The table below lists the density of states near the Fermi level and work function of 11 films with (111) faces, all calculated with PBEsol in GPAW. All calculations start from structures relaxed with PBE.

| crystal | crystal structure | film | DOS within 0.2 eV of the Fermi level (states/eV per atom) | work function (eV) |
|---|---|---|---|---|
| LiCd(111) | Fd-3m | 7.8 Å | 0.4 | 3.03 |
| Mo(111) | bcc | 12.8 Å | 0.9 | 4.06 |
| Pd(111) | fcc | 11.4 Å | 2.3 | 5.35 |
| Ni2Au3(111) | – | 12 Å, Ni at the surface | 1.5 | 4.87 |
| Al3Ni(111) | Cu3Au type | 11.1 Å | 0.4 | 4.15 |
| Cu2Pt3(111) | – | 12 Å, Cu at the surface | 1.1 | 4.76 |
| Pt(111) | – | 12 Å, Pt at the surface | 2.1 | 5.80 |
| LuH2(111) | – | 14 Å, H at the surface | 0.2 | 3.13 |
| TiH2(111) | fluorite | 10.2 Å | 0.8 | 4.26 |
| Ag(111) | fcc | 4.8 Å | 0.3 | 4.71 |
| AuBi2(111) | fluorite | 4.1 Å | 0.6 | 4.11 |

There is a general tendency for the work function to increase along with the density of states near the Fermi level, with some departures from it. Mo(111) and Ag(111) run counter to this tendency. Mo(111) has the higher density of states near the Fermi level of the two, 0.9 states/eV per atom against 0.3 states/eV per atom, but a smaller work function, 4.06 eV against 4.71 eV. Of all entries, Pd(111) shows the highest density of states near the Fermi level (2.3 states/eV per atom). At the other end stands LuH2(111), with 0.2 states/eV per atom.